**Crystals that contain bismuth: shear modulus, volume per atom and bulk modulus**

Calculated values of shear modulus, volume per atom and bulk modulus for 17 crystals that contain bismuth follow. Method: PET-MAD-S 1.6+D3(BJ). Program: UPET.

| crystal | structure | shear modulus (GPa) | volume per atom (Å³) | bulk modulus (GPa) |
|---|---|---|---|---|
| GeSnBi4Se8 | Cm | 18.9 | 27.8 | 34.5 |
| BiSb3Te5Se | Cm | 16.6 | 32.5 | 28.4 |
| BiSb3Te3S3 | Cm | 9.6 | 29.1 | 24.2 |
| ScBiTe3 | R3m | 22.5 | 31.9 | 35.5 |
| BiSbTe3 | Cm | 15.6 | 34.0 | 28.0 |
| Sc2InBiTe6 | Pm | 18.8 | 31.1 | 34.0 |
| GeBiTe3 | P-31m | 13.3 | 33.3 | 24.3 |
| ScBi2SbTe6 | Cm | 18.4 | 33.0 | 30.3 |
| Bi2Sb2Se3S3 | Pm | 21.1 | 26.4 | 37.2 |
| LiBiBr4 | R-3m | 8.2 | 27.7 | 31.2 |
| Bi4TeSe3S2 | Cm | 21.1 | 28.6 | 35.4 |
| ScBiTeSe2 | R3m | 26.0 | 27.9 | 38.4 |
| Bi4Te3SeS2 | Cm | 20.2 | 30.6 | 32.7 |
| Sc2BiN3 | Immm | 117.5 | 12.9 | 175.0 |
| Bi2S2BrCl | Pmn2_1 | 12.2 | 26.6 | 23.8 |
| BiSbS3 | R3m | 21.1 | 25.0 | 39.5 |
| Bi2TeSeS | R3m | 21.3 | 29.4 | 36.5 |

Where the bulk modulus is higher, the shear modulus is usually higher too. Compare LiBiBr4 and BiSbTe3: bulk modulus 31.2 GPa against 28.0 GPa, shear modulus 8.2 GPa against 15.6 GPa. Despite the higher bulk modulus, LiBiBr4 has the lower shear modulus.

Of the listed crystals, 5 contain scandium. Their mean shear modulus is 40.6 GPa, against 16.6 GPa for the remainder. Of all entries, Sc2BiN3 shows the highest shear modulus (117.5 GPa) and LiBiBr4 the lowest shear modulus (8.2 GPa).